## Calculated static permittivity, refractive index, minimum direct gap and mean nearest-neighbour distance for crystals that contain sulfur

This table lists the static permittivity, refractive index, minimum direct gap and mean nearest-neighbour distance of 15 crystals that contain sulfur, calculated with PBEsol in VASP 6.6.1.

```
crystal            static relative permittivity  long-wavelength refractive index  minimum direct gap (eV)  mean nearest-neighbour distance (Å)
K2BaS2 (P-3m1)                            10.23                               2.0                    2.814                                 3.08
ScTlS2 (P6_3/mmc)                         27.64                               3.1                    1.516                                 2.72
Mg3SeS2 (P-6m2)                           16.86                               2.5                    2.097                                 2.62
KLiZnS2 (I-4m2)                           10.47                               2.1                    2.542                                 2.57
MgScS2I (I-4m2)                           18.91                               2.4                    2.132                                 2.55
InS (Pnnm)                                18.48                               3.2                    1.472                                 2.52
CaMg2CdS4 (Cm)                             7.37                               2.1                    2.551                                 2.48
Al2CdS4 (spinel)                          11.12                               2.5                    2.519                                 2.43
CaZn2SeS2 (P3m1)                           9.30                               2.4                    1.590                                 2.39
MgZnS2 (Cm)                                7.79                               2.2                    2.720                                 2.35
ZnS (wurtzite)                             8.84                               2.4                    2.154                                 2.32
YPS4 (I-4)                                13.72                               2.7                    2.095                                 2.17
Be4Se3S (P-43m)                            7.67                               2.4                    2.383                                 2.16
ZnBeS2 (I-42d)                             8.35                               2.4                    2.981                                 2.16
CuCSN (P6_3mc)                             5.67                               2.2                    2.295                                 1.47
```

Within the table, the minimum direct gap is largest for ZnBeS2, at 2.981 eV, and smallest for InS, at 1.472 eV. Across the table, the refractive index mostly falls as the minimum direct gap rises, though not in every case. The tendency does not hold for ZnBeS2 and KLiZnS2. Although the minimum direct gap of ZnBeS2 is larger (2.981 eV compared with 2.542 eV), its refractive index, 2.4, is higher than that of KLiZnS2, 2.1. A second departure from the tendency appears in the comparison of Al2CdS4 with MgScS2I. Here Al2CdS4 has the larger minimum direct gap (2.519 eV versus 2.132 eV), whereas its refractive index, 2.5, is higher than the 2.4 computed for MgScS2I.